This table collects calculated values for 15 crystals of three elements. The properties shown are shear modulus and minimum optical phonon frequency, and every value comes from PET-MAD-S 1.6 calculations in UPET 0.3.1.

\begin{tabular}{lrr}
\hline
crystal & shear modulus (GPa) & min. optical phonon at Γ (cm⁻¹) \\
\hline
Li2AlPd (F-43m) & 28.6 & 197.23 \\
ZrWSi4 (C2/m) & 97.1 & 175.92 \\
NbWC (R3m) & 81.4 & 142.60 \\
MoGeC2 (R3m) & 86.3 & 128.49 \\
W3Mo2Si10 (Fmmm) & 176.6 & 105.94 \\
Si3Ge3P8 (C2) & 36.6 & 92.42 \\
Ta5AlC6 (Pmmm) & 173.3 & 88.28 \\
ZrTa4C5 (C2/m) & 148.4 & 78.44 \\
BaCaSi4 (C222\_1) & 27.6 & 70.44 \\
Hf2Ta3C5 (I4/mmm) & 153.3 & 67.90 \\
CdPbSe2 (R-3m) & 23.7 & 56.12 \\
Hg2PbP2 (P-4m2) & 16.2 & 35.18 \\
LuScF6 (P2/m) & 43.3 & -81.69 \\
Ge3SnSe4 (C2/m) & 32.5 & -85.78 \\
ZrNb3N4 (R-3m) & 86.9 & -135.98 \\
\hline
\end{tabular}

The minimum optical phonon frequency spans a range from −135.98 cm⁻¹ for ZrNb3N4 up to 197.23 cm⁻¹ for Li2AlPd. These are the lowest and highest values in the table. In this table, the minimum optical phonon frequency and the shear modulus do not seem to be related in any clear way. On average, the minimum optical phonon frequency is 141.49 cm⁻¹ for the 3 crystals that contain tungsten and 42.59 cm⁻¹ for all the others.

When you read the table, look out for negative numbers. They stand for imaginary frequencies, and an imaginary frequency means the structure is not stable as it is.